Tabulated mean nearest-neighbour distance and band gap for crystals of space group Cm

The table below lists the mean nearest-neighbour distance and band gap of 8 crystals of space group Cm. All values were calculated with HSE06 using VASP 6.6.1.

| crystal | mean nearest-neighbour distance (Å) | band gap (eV) |
|---|---|---|
| Ge2Bi2Te5 | 2.8404 | 0.4 |
| Ge2Bi2Se5 | 2.6418 | 0.7 |
| Ge2Bi2S5 | 2.4978 | 1.0 |
| Ag2HgSiTe2SeO | 2.2453 | 1.2 |
| Al3Ga3Sb2As3P | 2.4545 | 1.5 |
| Ta3NbO10 | 1.9247 | 3.4 |
| GaBiO3 | 1.9480 | 3.4 |
| MgVSbO6 | 1.8292 | 3.5 |

The values of the band gap extend from 0.4 eV, obtained for Ge2Bi2Te5, up to 3.5 eV, obtained for MgVSbO6. In general, a larger band gap is accompanied by a smaller mean nearest-neighbour distance, although the relation is not strict.

Comparison of Al3Ga3Sb2As3P with Ag2HgSiTe2SeO shows a departure from this pattern. The band gap of Al3Ga3Sb2As3P is larger (1.5 eV compared with 1.2 eV), whereas its mean nearest-neighbour distance is larger (2.4545 Å compared with 2.2453 Å). Of the crystals listed, 4 contain oxygen. Their mean band gap is 2.9 eV, against 0.9 eV for the others.